## Crystals that contain indium, with calculated volume per atom and shear modulus

This table gives the volume per atom and shear modulus of 17 crystals that contain indium. The values come from PET-OMat-S calculations run in UPET 0.3.1. The mean atomic mass was taken from the formula, not from the calculations.

| crystal | structure | volume per atom (Å³) | mean atomic mass (u) | shear modulus (GPa) |
|---|---|---|---|---|
| Al3InN4 | P4/mmm | 9.8 | 31.5 | 134.4 |
| YZn2InSi2N6 | P1 | 12.4 | 39.6 | 76.0 |
| ScAlIn2N4 | P2/c | 11.5 | 44.7 | 102.8 |
| Al2Ga2InP5 | R3m | 21.9 | 46.3 | 43.6 |
| MgGaInSnN4 | Pm | 14.1 | 47.9 | 68.8 |
| ScIn2N3 | Immm | 12.6 | 52.8 | 95.0 |
| Al3InCo2Ni2 | I4mm | 12.8 | 53.9 | 60.5 |
| YZr2InN4 | Cmmm | 12.9 | 55.3 | 103.1 |
| GaIn2N3 | Cm | 14.5 | 56.9 | 67.3 |
| InN | NiAs type | 13.5 | 64.4 | 34.0 |
| AlIn3As2P2 | Pm | 26.3 | 72.9 | 30.9 |
| Ga2InAs3 | P6_3mc | 25.8 | 79.8 | 31.5 |
| AlIn4SbAs4 | P1 | 29.5 | 90.8 | 26.2 |
| Na2In3Sn3 | Pmmm | 26.6 | 93.3 | 14.0 |
| Mn3In2Re3C2 | P-4m2 | 13.5 | 97.7 | 75.7 |
| La2GaIn | P4/mmm | 29.0 | 115.6 | 19.6 |
| Na2In3Pb3 | Pmmm | 28.3 | 126.5 | 11.2 |

A larger volume per atom tends to go with a lower shear modulus. The rule does not hold for every pair. Against the trend, the shear modulus of YZr2InN4 is higher than that of YZn2InSi2N6, at 103.1 GPa against 76.0 GPa. This holds although the volume per atom of YZr2InN4 is larger, at 12.9 Å³ against 12.4 Å³.

GaIn2N3 is a further exception. Its volume per atom is larger than that of InN, at 14.5 Å³ against 13.5 Å³. Its shear modulus is nevertheless higher, at 67.3 GPa against 34.0 GPa. Among the crystals, 8 contain nitrogen. Their mean shear modulus is 85.2 GPa, against 34.8 GPa for the rest. Among these crystals, the shear modulus is highest for Al3InN4 (134.4 GPa). It is lowest for Na2In3Pb3 (11.2 GPa).